## On the outward shift of the neighbours, defect formation energy and maximum shift of a host atom of point defects in crystals that contain germanium

This table holds calculated outward shift of the neighbours, defect formation energy and maximum shift of a host atom for 9 point defects in crystals that contain germanium, obtained with PET-OMat-S in UPET 0.3.1.

| crystal | crystal structure | defect | mean outward shift of neighbours (Å) | defect formation energy (eV) | max. shift of a host atom (Å) |
|---|---|---|---|---|---|
| SiGe | C2/c | Ge vacancy, cell of 63 atoms | -0.34 | 3.1 | 0.402 |
| Si3Ge3N8 | C2 | N vacancy (site 2 of 4), cell of 27 atoms | -0.06 | 2.9 | 0.150 |
| W3MoSi7Ge | Pmm2 | Si vacancy (site 4 of 5), cell of 23 atoms | -0.02 | 2.3 | 0.134 |
| Ge7Sn | P3m1 | Sn vacancy, cell of 31 atoms | -0.44 | 1.9 | 0.543 |
| Ge | P4_32_12 | Ge vacancy (site 1 of 2), cell of 23 atoms | 0.28 | 1.8 | 0.765 |
| Si8Ge5Sn | R3m | Sn-on-Ge antisite (site 1 of 5), cell of 42 atoms | 0.14 | 0.4 | 0.138 |
| FeCu2GeS4 | I-42m | Fe-on-Ge antisite, cell of 32 atoms | -0.02 | 0.4 | 0.070 |
| Ge3Sn | P3m1 | Sn-on-Ge antisite (site 2 of 6), cell of 32 atoms | 0.11 | 0.2 | 0.144 |
| Si3GeSn2C4 | R3m | Ge-on-C antisite (site 3 of 4), cell of 30 atoms | 0.27 | 0.1 | 0.308 |

A higher defect formation energy tended to go with a smaller outward shift of the neighbours. The Ge vacancy in Ge and the Sn-on-Ge antisite in Ge3Sn went against this. The Ge vacancy in Ge had the higher defect formation energy, 1.8 eV against 0.2 eV, but its outward shift of the neighbours, 0.28 Å, was larger than the 0.11 Å of the Sn-on-Ge antisite in Ge3Sn. The outward shift of the neighbours ranged from -0.44 Å for the Sn vacancy in Ge7Sn to 0.28 Å for the Ge vacancy in Ge. All defects were treated as neutral, with energies referred to exchange of atoms with the pure elements.